We ran PBEsol calculations in VASP 6.6.1 for 6 crystals of three elements. The table shows the resulting density, volume per atom and minimum optical phonon frequency. Note the difference: the mean atomic mass is not computed. It is fixed by the formula.

```
crystal  structure  density (g/cm³)  mean atomic mass (u)  volume per atom (Å³)  min. optical phonon at Γ (cm⁻¹)
Li8PtO6        R-3             4.57                  23.1                 8.396                           190.40
SrZrO3        R-3c             5.47                  45.4                13.782                           −52.41
Si2SnC        Pmm2             4.50                  46.7                17.228                           138.01
YScN2         P2/m             5.27                  40.5                12.756                           122.49
Hg2TeS       I-42d             7.83                 140.2                29.717                            20.84
SrCd2O3       Cmmm             6.21                  60.1                16.061                          −166.92
```

As a rule, a higher density comes with a lower minimum optical phonon frequency. There may be exceptions. Take Li8PtO6 and Si2SnC. The density of Li8PtO6 is higher (4.57 g/cm³ vs. 4.50 g/cm³), but its minimum optical phonon frequency is higher (190.40 cm⁻¹ vs. 138.01 cm⁻¹). This goes against the trend. Of all crystals in the table, Li8PtO6 has the highest minimum optical phonon frequency (190.40 cm⁻¹). SrCd2O3 has the lowest minimum optical phonon frequency (−166.92 cm⁻¹). Check the table for negative frequencies. Each one is an imaginary frequency. When you find one, the structure is not stable in this form.